## Table of density and volume per atom for elemental crystals

The following data cover 7 elemental crystals. For each, the table gives the density and volume per atom, calculated with PBEsol+SOC in VASP.

| crystal | density (g/cm³) | volume per atom (Å³) |
|---|---|---|
| Ta (bcc) | 16.99 | 17.68 |
| Rh (fcc) | 12.72 | 13.43 |
| Sb (fcc) | 7.70 | 26.27 |
| Sn (I4_1/amd) | 7.35 | 26.83 |
| Sn (diamond) | 5.64 | 34.97 |
| Si (diamond) | 2.32 | 20.07 |
| Rb (bcc) | 1.61 | 88.04 |

The density ranges from 1.61 g/cm³ for Rb to 16.99 g/cm³ for Ta. Broadly, the density moves against the volume per atom: a larger volume per atom mostly goes with a lower density. Sn (I4_1/amd) and Si show an exception. The volume per atom is larger for Sn (I4_1/amd) (26.83 Å³, against 20.07 Å³ for Si), yet the density of Sn (I4_1/amd) is higher: 7.35 g/cm³ against 2.32 g/cm³. Sn (I4_1/amd) is denser than Si even though it has the larger volume per atom. The reason is that its atoms are heavier on average, 118.7 u against 28.1 u, and density is the mean atomic mass divided by the volume per atom.